Calculated band gaps for crystals of space group C2/m

Listed here are 10 crystals of space group C2/m together with their band gaps, which were obtained from LDA calculations in Quantum ESPRESSO. All crystal structures were relaxed beforehand with PBE+D3(BJ). Unlike the other columns, the mean atomic mass comes from the formula alone, not from the calculations.

| crystal | band gap (eV) | mean atomic mass (u) |
|---|---|---|
| TaTe2 | 0.00 | 145.38 |
| Sn3Se4S2 | 0.47 | 81.79 |
| MgZnS10 | 0.72 | 34.19 |
| YCI | 0.00 | 75.94 |
| Sb2As2Te3Se2S | 0.00 | 96.62 |
| ZnPS3 | 1.83 | 38.51 |
| ZrHfS4 | 0.62 | 66.33 |
| Sb2As2Te3S3 | 0.16 | 87.23 |
| Pt3Se4S2 | 0.00 | 107.25 |
| NbPt2Te6 | 0.00 | 138.74 |

A mean band gap of 0.04 eV is found for the 4 entries that contain tellurium, while the remaining entries give 0.61 eV. In most cases, a larger band gap goes together with a lower mean atomic mass. An exception is Sb2As2Te3S3: its band gap (0.16 eV) is larger than that of YCI (0.00 eV), yet its mean atomic mass, 87.23 u, is higher than that of YCI (75.94 u).